Calculated effective electron mass, effective hole mass, mean nearest-neighbour distance and band gap of crystals of space group Pm

Here we collect the effective electron mass, effective hole mass, mean nearest-neighbour distance and band gap of 13 crystals of space group Pm. The values come from calculations with PBE, run in VASP.

```
crystal,electron mass (mₑ),hole mass (mₑ),mean nearest-neighbour distance (Å),band gap (eV)
TiSi2SnO8,1.025,1.6,1.859,1.550
Al2BAsN4,0.972,1.3,1.766,1.310
ZrSi2GeO8,0.615,1.8,1.855,1.548
KLiTe2H2,0.536,0.8,2.029,2.306
HfSi2GeO8,0.516,1.7,1.853,1.924
BaSr7Zn4S12,0.510,0.7,2.581,2.359
AlGaBP3,0.482,0.3,2.161,0.886
YScGaN3,0.391,0.6,2.182,1.069
Sc3Al3In2N8,0.287,0.7,1.990,1.723
Cu5AgI6,0.153,0.4,2.650,1.055
Mg4Zn4Te5Se3,0.127,0.4,2.612,1.170
ScGa3In4N8,0.086,0.3,2.038,0.476
Ga8As7P,0.020,0.1,2.461,0.295
```

There is a trend between the effective electron mass and the effective hole mass. Crystals with a larger effective electron mass mostly show a larger effective hole mass. TiSi2SnO8 and ZrSi2GeO8 break the pattern. The effective electron mass is 1.025 mₑ for TiSi2SnO8 and 0.615 mₑ for ZrSi2GeO8. The effective hole mass is 1.6 mₑ for TiSi2SnO8 and 1.8 mₑ for ZrSi2GeO8, so that of TiSi2SnO8 is smaller. Al2BAsN4 and HfSi2GeO8 are another exception. Al2BAsN4 has the larger effective electron mass, with 0.972 mₑ against 0.516 mₑ. Yet its effective hole mass is smaller than that of HfSi2GeO8, with 1.3 mₑ against 1.7 mₑ. Among these crystals, 3 contain silicon. Their mean effective electron mass is 0.719 mₑ. For the rest it is 0.356 mₑ. HfSi2GeO8 and BaSr7Zn4S12 match closely in effective electron mass (0.516 mₑ, 0.510 mₑ). Yet the effective hole mass of HfSi2GeO8 is 1.7 mₑ, while that of BaSr7Zn4S12 is 0.7 mₑ. The smallest effective electron mass belongs to Ga8As7P (0.020 mₑ). The largest belongs to TiSi2SnO8 (1.025 mₑ).